### Computed maximum zone-centre phonon frequency without LO shift and volume per atom for crystals that contain nitrogen

Calculations with PBEsol in VASP gave the maximum zone-centre phonon frequency without LO shift and volume per atom of 10 crystals that contain nitrogen, which are listed in the table.

```
crystal        structure  max. phonon at Γ, no LO shift (cm⁻¹)  volume per atom (Å³)
Y2ScAlN4             R3m                                 636.6                  12.0
MoN            rock salt                                 188.4                   9.9
GaSb3N4             P3m1                                 655.1                  18.0
GaIn5As2N4          P31m                                 574.6                  18.3
YGaN2              P-6m2                                 617.7                  14.3
TiAlN2             I-42d                                 644.2                  11.2
Nb3CN2              Amm2                                 725.1                  11.5
TaNb3N4             Pmm2                                 613.6                  10.6
MgCuNF              P3m1                                 697.0                  13.3
LiHgN       half-Heusler                                 284.4                  13.3
```

Across the table, the maximum zone-centre phonon frequency without LO shift ranged from 188.4 cm⁻¹ for MoN to 725.1 cm⁻¹ for Nb3CN2. The volume per atom and the maximum zone-centre phonon frequency without LO shift showed no evident connection across these crystals.